Computed with PBEsol (SIESTA 5.4.2): degree of spin polarisation near the Fermi level and net spin moment per atom for 13 crystals that contain germanium. Geometries come from an earlier relaxation with PBE.

```
crystal     structure  degree of spin polarisation (%)  net moment per atom (μB)
HfVGe2           R-3m                            42.45                      0.20
Mn3FeGe4           R3                            48.80                      0.91
Co3Ni3RuGe         R3                            37.94                      0.86
TiCr2Ge6         C222                             4.44                      0.23
Mn2CdFe4Ge       R-3m                            15.56                      1.48
FeNiGe2        Pmc2_1                            55.69                      0.30
LaMn2Ge2       I4/mmm                            34.51                      0.83
CrMoSiGe         P2_1                            19.08                      0.36
VGaGeC           P3m1                             7.62                      0.21
Ru4SiGe         P-6m2                            30.67                      0.25
MnCoGe       P6_3/mmc                             9.36                      1.02
Co3RuSi3Ge         R3                            48.11                      0.12
MnGaGe         P4/nmm                             4.44                      0.71
```

With almost equal degree of spin polarisation near the Fermi level (48.80 % and 48.11 %), Mn3FeGe4 and Co3RuSi3Ge still differ clearly in net spin moment per atom (0.91 μB and 0.12 μB). Sorting by the degree of spin polarisation near the Fermi level does not sort the net spin moment per atom in any clear way. Split the table: the 3 crystals that contain iron average 40.02 % in degree of spin polarisation near the Fermi level, the others 23.86 %.